The numbers below are calculated, not measured. They give gap between filled and empty levels and substitution energy for 8 point defects in crystals that contain caesium, from PBE runs in Quantum ESPRESSO 7.5.

```json
[
  {"crystal": "CsCdF3", "crystal structure": "cubic perovskite", "defect": "Ba-doped, cell of 40 atoms", "gap between filled and empty levels (eV)": 0.00, "substitution energy (eV)": -1.4},
  {"crystal": "Cs2SnCl6", "crystal structure": "Fm-3m", "defect": "Ba-doped, cell of 36 atoms", "gap between filled and empty levels (eV)": 0.00, "substitution energy (eV)": -1.2},
  {"crystal": "Cs4SnS4", "crystal structure": "P-43m", "defect": "Cl-doped, cell of 36 atoms", "gap between filled and empty levels (eV)": 0.51, "substitution energy (eV)": -0.9},
  {"crystal": "Cs2ZnBr4", "crystal structure": "Pnma", "defect": "Cl-doped, cell of 28 atoms", "gap between filled and empty levels (eV)": 3.80, "substitution energy (eV)": -0.3},
  {"crystal": "Cs2NaInF6", "crystal structure": "Fm-3m", "defect": "K-doped, cell of 40 atoms", "gap between filled and empty levels (eV)": 5.33, "substitution energy (eV)": 0.0},
  {"crystal": "CsHSO4", "crystal structure": "P2_1/c", "defect": "F-doped, cell of 28 atoms", "gap between filled and empty levels (eV)": 1.28, "substitution energy (eV)": 0.4},
  {"crystal": "CsK3Cl4", "crystal structure": "C2/m", "defect": "Ba-doped, cell of 32 atoms", "gap between filled and empty levels (eV)": 0.00, "substitution energy (eV)": 0.7},
  {"crystal": "CsBr", "crystal structure": "I4/mmm", "defect": "S-doped, −1.5% biaxial strain in the (001) plane, cell of 32 atoms", "gap between filled and empty levels (eV)": 0.00, "substitution energy (eV)": 3.1}
]
```

Gap between filled and empty levels and substitution energy don't seem related here. Neither one tells you much about the other. The energies are for neutral defects, with atoms exchanged with the pure elements.